Crystals that contain arsenic compared by density and mean nearest-neighbour distance

The density and mean nearest-neighbour distance of 12 crystals that contain arsenic were calculated with PBEsol in Quantum ESPRESSO 7.5 and are gathered in the table that follows. The mean atomic mass needs no calculation of this kind, since it is fixed by the formula of each crystal.

```
crystal	mean atomic mass (u)	density (g/cm³)	mean nearest-neighbour distance (Å)
MgSiAs2 (P3m1)	50.56	3.512	2.38
RbMg2AsSe (I-4m2)	57.59	3.010	2.67
Al3SbAs2 (Imm2)	58.76	3.929	2.49
Nb6AsP5 (Imm2)	65.60	6.892	2.52
AlInAs2 (P3m1)	72.91	4.764	2.50
AlGa2Sb3As4P2 (Cm)	74.45	5.257	2.48
AlIn5As6 (Cm)	87.55	5.339	2.56
In7Sb3As4 (R3m)	104.91	5.628	2.68
SbAsTe2Se (C2)	106.17	6.258	2.62
PdPt3As8 (R-3)	107.59	9.978	2.45
HfAs (rock salt)	126.71	10.929	2.68
Pb5As3H (P6_3/mcm)	140.20	9.816	2.91
```

The density ranges from 3.010 g/cm³ for RbMg2AsSe to 10.929 g/cm³ for HfAs. On the whole, the mean atomic mass follows the density. Where the density is higher, the mean atomic mass is usually higher too. Compare Nb6AsP5 with AlIn5As6. The former has the higher density, 6.892 g/cm³ against 5.339 g/cm³, but its mean atomic mass is lower, 65.60 u against 87.55 u. Since density is mean atomic mass over volume per atom, the larger volume per atom of AlIn5As6, 27.23 Å³ compared with 15.81 Å³ in Nb6AsP5, outweighs its heavier atoms and makes it the less dense crystal.